Table of minimum direct gaps for crystals that contain hafnium

Listed here are minimum direct gaps for 8 crystals that contain hafnium. The values were obtained from calculations with HSE06@PBE in GPAW 26.7.0. The geometries used here were obtained from an earlier relaxation with PBEsol. Values of mean atomic mass are taken from the formula and were not calculated.

```json
[
  {"crystal": "ZrHfSiSnO8", "structure": "Pmmm", "mean atomic mass (u)": 45, "minimum direct gap (eV)": 3.652},
  {"crystal": "NaLaHf2O6", "structure": "Pmm2", "mean atomic mass (u)": 61, "minimum direct gap (eV)": 5.801},
  {"crystal": "BaHfS3", "structure": "P3m1", "mean atomic mass (u)": 82, "minimum direct gap (eV)": 2.638},
  {"crystal": "HfSi3Ge2N8", "structure": "Pm", "mean atomic mass (u)": 37, "minimum direct gap (eV)": 4.031},
  {"crystal": "Hf2SiGeO8", "structure": "Cmmm", "mean atomic mass (u)": 49, "minimum direct gap (eV)": 3.464},
  {"crystal": "HfAl2PbO6", "structure": "I-42m", "mean atomic mass (u)": 54, "minimum direct gap (eV)": 4.630},
  {"crystal": "ZrHf2Si3N8", "structure": "P1", "mean atomic mass (u)": 46, "minimum direct gap (eV)": 4.011},
  {"crystal": "ZrHfO4", "structure": "Pban", "mean atomic mass (u)": 56, "minimum direct gap (eV)": 6.348}
]
```

The minimum direct gap ranges from 2.638 eV for BaHfS3 to 6.348 eV for ZrHfO4. Across the table, the minimum direct gap shows no clear dependence on the mean atomic mass. Among the listed crystals, 5 contain oxygen. Their mean minimum direct gap is 4.779 eV, compared with 3.560 eV for the rest.